Distance to the site's neighbours and change in volume per atom for nitrogen-doped crystals

This table holds 7 nitrogen-doped crystals. Its columns give the distance to the site's neighbours and change in volume per atom. All values came from r2SCAN+rVV10 calculations in VASP 6.6.1.

<table>
<tr><th>crystal</th><th>crystal structure</th><th>defect</th><th>mean distance to neighbours (Å)</th><th>change in volume (%)</th></tr>
<tr><td>PbC2O4</td><td>P-1</td><td>N-doped, cell of 28 atoms</td><td>1.3011</td><td>-0.66</td></tr>
<tr><td>NiIClO8</td><td>R3</td><td>N-doped, cell of 33 atoms</td><td>1.4933</td><td>0.42</td></tr>
<tr><td>WMoO6</td><td>Pm</td><td>N-doped, cell of 32 atoms</td><td>1.9791</td><td>0.77</td></tr>
<tr><td>Mo2TeSeS2</td><td>P3m1</td><td>N-doped, cell of 36 atoms</td><td>1.9909</td><td>-1.09</td></tr>
<tr><td>WMoSe2S2</td><td>P-6m2</td><td>N-doped, cell of 24 atoms</td><td>2.0190</td><td>-1.41</td></tr>
<tr><td>Si2GeC</td><td>P3m1</td><td>N-doped, cell of 32 atoms</td><td>2.0647</td><td>0.46</td></tr>
<tr><td>Si4SnC</td><td>P3m1</td><td>N-doped, −1.6% biaxial strain in the (0001) plane, cell of 24 atoms</td><td>2.1605</td><td>-0.58</td></tr>
</table>

Knowing the change in volume per atom did not help to predict the distance to the site's neighbours here. The two were not clearly related. The change in volume per atom ranged from -1.41 % for N-doped WMoSe2S2 to 0.77 % for N-doped WMoO6.